For 13 crystals that contain magnesium, we calculated the band gap and formation energy with LDA, using CP2K, and the results are collected in the table below.

```
crystal	band gap (eV)	formation energy (eV/atom)
Mg3CdF8 (Pmmm)	4.53	-3.2628
MgH2O2 (P-3m1)	4.51	-1.9770
CaMgCo4O8 (Amm2)	0.19	-1.7454
MgCo2O4 (Cmcm)	0.34	-1.6792
Mg5ZnSeS5 (P2)	2.68	-1.2937
Mg7Te6Se (R-3m)	0.20	-0.8471
MgGeN2 (R-3m)	2.49	-0.6702
Mg3Zn5Te6Se2 (R3m)	0.78	-0.6129
MgAg2SiSe4 (I-42m)	0.59	-0.4404
Mg2Ge (antifluorite)	0.41	-0.2575
Mg4Bi2Se (P4/mmm)	0.00	-0.2513
MgGeSn2N4 (I-4)	0.00	-0.2315
MgNi2Sb (Heusler)	0.00	-0.1485
```

The formation energy and the band gap largely run against each other, so a higher formation energy mostly comes with a smaller band gap. The trend does not hold for Mg3Zn5Te6Se2 and CaMgCo4O8. Although the formation energy of Mg3Zn5Te6Se2, -0.6129 eV/atom, is higher than that of CaMgCo4O8, -1.7454 eV/atom, its band gap is larger, at 0.78 eV against 0.19 eV.